**Table of longitudinal speed of sound, lattice parameter a and bulk modulus for crystals of space group Pmm2 that contain phosphorus**

I calculated the longitudinal speed of sound, lattice parameter a and bulk modulus of 10 crystals of space group Pmm2 that contain phosphorus with MACE-MPA-0, using MACE, and collect the results in the table below.

| crystal | longitudinal speed of sound (km/s) | a (Å) | bulk modulus (GPa) |
|---|---|---|---|
| TaNb3P4 | 6.790 | 3.3038 | 205.8 |
| Al3B3AsP5 | 6.754 | 3.5018 | 79.4 |
| Al3In3AsP5 | 5.865 | 4.0639 | 81.7 |
| Al3SbAsP | 5.818 | 4.0683 | 73.8 |
| Al3InSbAs2P | 5.117 | 4.1426 | 67.2 |
| GaIn3P4 | 5.028 | 4.1432 | 70.3 |
| Al2In2SbAs2P | 4.664 | 4.2108 | 61.8 |
| Ga2In2SbAsP2 | 4.361 | 4.1439 | 58.3 |
| Ga2In2SbAs2P | 4.141 | 4.2365 | 53.5 |
| SrHgPI | 2.721 | 4.5494 | 21.6 |

The calculated bulk modulus is lowest for SrHgPI, with 21.6 GPa, and highest for TaNb3P4, with 205.8 GPa. The longitudinal speed of sound and the bulk modulus broadly go together in this table. A higher longitudinal speed of sound usually comes with a higher bulk modulus. The trend breaks down for Al3B3AsP5 relative to Al3In3AsP5. Its longitudinal speed of sound is higher, at 6.754 km/s against 5.865 km/s, but its bulk modulus is lower, at 79.4 GPa against 81.7 GPa. Although the longitudinal speed of sound is almost equal for TaNb3P4 (6.790 km/s) and Al3B3AsP5 (6.754 km/s), the bulk modulus is 205.8 GPa for the former and 79.4 GPa for the latter.